**Point defects in crystals that contain tellurium with their computed substitution energy and density of states near the Fermi level**

We calculated the substitution energy and density of states near the Fermi level for 10 point defects in crystals that contain tellurium using r2SCAN+rVV10 in VASP, and the results are gathered in the table.

| crystal | crystal structure | defect | substitution energy (eV) | DOS within 0.4 eV of the Fermi level (states/eV per atom) |
|---|---|---|---|---|
| AlAgSb2Te5 | P3m1 | Ge-doped, cell of 36 atoms | 0.682 | 0.22 |
| NbMoTeSe3 | P3m1 | Fe-doped, cell of 24 atoms | 1.754 | 0.24 |
| InGe2SbTe5 | P3m1 | Bi-doped, cell of 36 atoms | 0.653 | 0.27 |
| Hf2Te3Se | P3m1 | Sb-doped, cell of 24 atoms | 1.532 | 0.28 |
| SiTe2 | CdI2 type | Pt-doped, cell of 27 atoms | −1.852 | 0.30 |
| In2Te3 | R-3m | Sc-doped, cell of 35 atoms | −2.295 | 0.30 |
| Ge2Sb2Te5 | P-3m1 | B-doped, cell of 36 atoms | 2.093 | 0.34 |
| NiTeSe | P3m1 | Co-doped, cell of 27 atoms | 0.051 | 0.43 |
| TiMoTe2S2 | P-6m2 | Sc-doped, cell of 24 atoms | −1.661 | 0.62 |
| Ti2Te2C | I4/mmm | Sb-doped, cell of 25 atoms | 0.950 | 0.63 |

The substitution energy spans a range from −2.295 eV for Sc-doped In2Te3 up to 2.093 eV for B-doped Ge2Sb2Te5, which mark the lowest and highest values in the set. Knowing the density of states near the Fermi level of a crystal here tells you little about its substitution energy, because the two do not track each other in any clear way. Averaged over the 3 crystals that contain antimony, the substitution energy is 1.143 eV, compared with −0.217 eV for the rest.

Defect energies are given for neutral defects, with atoms exchanged with the pure elements.